Crystals of space group Imma: density of states near the Fermi level, formation energy, volume per atom and density

Listed here are 10 crystals of space group Imma together with their density of states near the Fermi level, formation energy, volume per atom and density, each obtained from a PBEsol calculation in VASP.

```
crystal  DOS within 0.2 eV of the Fermi level (states/eV per atom)  formation energy (eV/atom)  volume per atom (Å³)  density (g/cm³)
SiGeC                                                        0.152                        0.68                14.665             4.25
AlNiCu                                                       0.500                       −0.23                12.248             6.74
LaAg2                                                        0.815                       −0.28                23.236             8.45
CuAgHg                                                       0.304                        0.13                16.799            12.26
SrFePt                                                       0.784                       −0.25                18.570            10.09
LaFeO3                                                       0.546                       −2.51                11.174             7.21
MgZnCu                                                       0.239                       −0.20                14.729             5.76
LaZn2                                                        0.803                       −0.35                21.142             7.06
CdCuAg                                                       0.343                        0.05                16.420             9.57
Si4C                                                         0.137                        0.49                16.325             2.53
```

The formation energy ranges from −2.51 eV/atom for LaFeO3 to 0.68 eV/atom for SiGeC. As a rule, though with some exceptions, the crystals with the higher densities of states near the Fermi level have the lower formation energies. Not every pair follows the pattern. For LaAg2 and LaFeO3, the densities of states near the Fermi level are 0.815 states/eV per atom and 0.546 states/eV per atom, so LaAg2 has the higher density of states near the Fermi level, yet the formation energies are −0.28 eV/atom and −2.51 eV/atom, and the formation energy of LaAg2 is the higher one. For the 3 crystals in the table that contain lanthanum, the mean formation energy comes to −1.05 eV/atom. The remaining crystals have a mean of 0.10 eV/atom.